## Net spin moment per atom, surface energy and work function for a set of films with (10-10) faces

Each row gives net spin moment per atom, surface energy and work function for one of 14 films with (10-10) faces. The values come from PBE calculations in VASP.

\begin{tabular}{lrrrrr}
\hline
crystal & crystal structure & film & net moment per atom (μB) & surface energy (J/m²) & work function (eV) \\
\hline
MnPtTe2(10-10) & P-3m1 & 3.7 Å & 1.23 & 0.247 & 4.501 \\
MnCdTe2(10-10) & P-3m1 & 11.0 Å & 1.21 & 0.277 & 4.827 \\
TiFeS2(10-10) & P-3m1 & 11.6 Å & 0.56 & 0.557 & 4.620 \\
TiCrS2(10-10) & P-3m1 & 5.9 Å & 0.99 & 0.566 & 4.463 \\
MnSb(10-10) & NiAs type & 3.5 Å & 1.77 & 0.723 & 4.479 \\
FeGe(10-10) & P6/mmm & 15.8 Å & 0.77 & 1.318 & 4.465 \\
FePd(10-10) & R-3m & 6.3 Å & 1.66 & 1.582 & 4.702 \\
CoPd(10-10) & R-3m & 4.6 Å & 1.14 & 1.641 & 4.725 \\
AlCo(10-10) & R-3m & 3.9 Å & 0.44 & 1.680 & 4.261 \\
FePt(10-10) & R-3m & 6.3 Å & 1.72 & 1.824 & 4.948 \\
Co2Rh(10-10) & CdI2 type & 11.3 Å & 1.39 & 2.208 & 4.626 \\
Fe2Si(10-10) & P-3m1 & 13.6 Å & 0.94 & 2.220 & 4.622 \\
Ti2CrN3(10-10) & P-3m1 & 10.4 Å & 0.25 & 2.468 & 3.708 \\
Hf2CrN3(10-10) & P-3m1 & 11.0 Å & 0.25 & 2.470 & 3.783 \\
\hline
\end{tabular}

TiCrS2(10-10) and MnSb(10-10) are close in work function (4.463 eV, 4.479 eV) but not in net spin moment per atom (0.99 μB, 1.77 μB). The work function and the net spin moment per atom tend to increase together in this table. The tendency does not hold for CoPd(10-10) and MnSb(10-10). Here CoPd(10-10) has the larger work function, 4.725 eV against 4.479 eV, but a smaller net spin moment per atom, 1.14 μB against 1.77 μB. Averaged over the 3 crystals that contain chromium, the net spin moment per atom is 0.50 μB. Over the remaining crystals it is 1.17 μB.